### Density of states near the Fermi level and formation energy of crystals of space group I4/mmm

Here we look at 14 crystals of space group I4/mmm. Their density of states near the Fermi level and formation energy were calculated with LDA in VASP 6.6.1 and are given in the table.

```
crystal   DOS within 0.2 eV of the Fermi level (states/eV per atom)  formation energy (eV/atom)
Zr2TiN3                                                       0.364                       −2.13
LaRh2Ge2                                                      0.527                       −0.93
Ti3MoC4                                                       0.295                       −0.76
LuNi2B2C                                                      0.473                       −0.56
TaV4C5                                                        0.530                       −0.50
In4Pd3                                                        0.255                       −0.43
VCo2Si2                                                       0.710                       −0.42
Nb2Se5                                                        0.528                       −0.20
In4Au3                                                        0.289                       −0.10
TaNb2W5                                                       0.430                       −0.07
AlCu5Hg2                                                      0.248                       −0.02
RbZn2Al2                                                      0.532                        0.15
ZnBi2                                                         0.564                        0.17
Ag2BC2                                                        0.338                        1.24
```

For these crystals, the formation energy and the density of states near the Fermi level seem to vary independently of each other. Of the crystals in the table, VCo2Si2 has the highest density of states near the Fermi level, at 0.710 states/eV per atom, and AlCu5Hg2 has the lowest density of states near the Fermi level, at 0.248 states/eV per atom.